This table covers 13 point defects in crystals that contain silicon. Its columns give the change in volume per atom, density of states near the Fermi level and distance to the site's neighbours, computed with PBE using the unnamed code.

```
crystal,crystal structure,defect,change in volume (%),DOS within 0.4 eV of the Fermi level (states/eV per atom),mean distance to neighbours (Å)
Ni5Pt3Si8,Pm,"Fe-doped, cell of 32 atoms",-0.38,0.294,2.5359
Si4Ge2SnC3,R3m,"As-doped, cell of 40 atoms",-0.25,0.146,2.3439
PtSi,Pnma,"Al-doped, cell of 32 atoms",0.18,0.252,2.6618
ZrTi3Si4,Pm,"Na-doped, −2.4% biaxial strain in the (100) plane, cell of 32 atoms",0.35,0.436,2.7019
Si9C,I-4m2,"P-doped, cell of 50 atoms",0.36,0.100,2.3775
Si4GeSn3,Cm,"As-doped, cell of 32 atoms",0.40,0.134,2.5750
ZnSiAs2,R3m,14.3% Ga,0.59,0.175,2.4673
CrWSi2Ge2,Amm2,"As-doped, cell of 36 atoms",0.78,0.269,2.6890
MoSi3C4,Cm,"Ga-doped, cell of 32 atoms",1.03,0.233,2.0385
TiCoNiSi6,P3m1,"Ru-doped, cell of 36 atoms",1.56,0.330,2.4078
VSi2,P6_422,"Bi-doped, cell of 27 atoms",4.45,0.485,2.7326
HfTiSi2Ge2,F222,25% Sn,5.56,0.359,2.9284
NiSi,Pnma,25% Au,10.31,0.372,2.6580
```

Bi-doped VSi2 has the highest density of states near the Fermi level here, 0.485 states/eV per atom. P-doped Si9C has the lowest, 0.100 states/eV per atom. Now compare the density of states near the Fermi level with the distance to the site's neighbours. Crystals whose density of states near the Fermi level is higher mostly have a larger distance to the site's neighbours too. This is a tendency, not a strict rule. Ga-doped MoSi3C4 and As-doped Si4GeSn3 break the pattern. The density of states near the Fermi level of Ga-doped MoSi3C4 is higher: 0.233 states/eV per atom against 0.134 states/eV per atom. But its distance to the site's neighbours is smaller: 2.0385 Å against 2.5750 Å. The same thing happens with Ru-doped TiCoNiSi6 and Al-doped PtSi. Ru-doped TiCoNiSi6 has a density of states near the Fermi level of 0.330 states/eV per atom, and Al-doped PtSi has 0.252 states/eV per atom. That gives Ru-doped TiCoNiSi6 the higher density of states near the Fermi level. But in distance to the site's neighbours it is 2.4078 Å against 2.6618 Å, so Ru-doped TiCoNiSi6's distance to the site's neighbours is smaller. Look at the 3 crystals that contain carbon. On average their density of states near the Fermi level is 0.160 states/eV per atom. For the rest it is 0.311 states/eV per atom.